We calculated the Young's modulus and bulk modulus of 7 crystals with the rock-salt structure with PW91 in GPAW 26.7.0. The results are collected in the table below.

\begin{tabular}{lrr}
\hline
crystal & Young's modulus (GPa) & bulk modulus (GPa) \\
\hline
NaH & 45.4 & 23.2 \\
SnTe & 67.9 & 41.4 \\
NaF & 76.5 & 48.0 \\
SnSe & 75.5 & 50.5 \\
SnS & 80.2 & 55.8 \\
YSe & 86.3 & 79.8 \\
MgO & 283.4 & 151.8 \\
\hline
\end{tabular}

- The highest bulk modulus in the table belongs to MgO (151.8 GPa), and the lowest to NaH (23.2 GPa).
- The Young's modulus and the bulk modulus tend to rise together: a higher Young's modulus usually goes with a higher bulk modulus.
- NaF and SnSe do not follow this tendency. NaF has the higher Young's modulus (76.5 GPa against 75.5 GPa), but its bulk modulus is lower (48.0 GPa against 50.5 GPa).
- Consider the series SnS 55.8 GPa, SnSe 50.5 GPa, SnTe 41.4 GPa. One element is replaced by the next one down the same group, and each time the bulk modulus decreases.